**Bismuth-doped crystals: maximum gap near the Fermi level, substitution energy and maximum atomic spin moment**

For 13 bismuth-doped crystals, the table gives the maximum gap near the Fermi level, substitution energy and maximum atomic spin moment calculated with r2SCAN+rVV10 in the unnamed code.

```
crystal	crystal structure	defect	max. gap near the Fermi level (eV)	substitution energy (eV)	max. spin moment of an atom (μB)
CaF2	fluorite	Bi-doped, cell of 24 atoms	5.887	8.667	0.3
CaWO4	I4_1/a	Bi-doped, cell of 48 atoms	3.830	7.004	0.2
SrSnB2O6	R-3	Bi-doped, cell of 40 atoms	2.973	3.269	0.1
Sr2SnO4	Cmce	Bi-doped, cell of 28 atoms	2.112	3.568	0.2
Li2TiF6	P4_2/mnm	Bi-doped, cell of 36 atoms	1.996	8.221	0.1
TiZnO3	R3c	Bi-doped, cell of 40 atoms	1.405	7.840	0.1
ZnTe	wurtzite	Bi-doped, cell of 36 atoms	1.230	2.784	0.3
MoO3	P2_1/m	Bi-doped, cell of 32 atoms	1.208	7.635	0.9
MgVO3	Cmcm	Bi-doped, cell of 40 atoms	0.962	4.999	0.8
ZnAg2I4	Pmn2_1	Bi-doped, cell of 28 atoms	0.880	1.867	0.4
GeSe2	I-42d	Bi-doped, cell of 48 atoms	0.737	1.220	0.3
CdSiP2	I-42d	Bi-doped, cell of 40 atoms	0.471	2.486	0.2
PdGeS3	C2/m	Bi-doped, cell of 30 atoms	0.458	1.696	0.3
```

Of all entries, Bi-doped CaF2 has the highest substitution energy, at 8.667 eV, and Bi-doped GeSe2 the lowest, at 1.220 eV. As a rule, a higher substitution energy goes with a larger maximum gap near the Fermi level in this table, though not in every case. One exception is Bi-doped MoO3: its substitution energy is higher than that of Bi-doped SrSnB2O6 (7.635 eV against 3.269 eV), yet its maximum gap near the Fermi level is smaller (1.208 eV against 2.973 eV). The defects are neutral, and their energies are for atoms exchanged with the pure elements.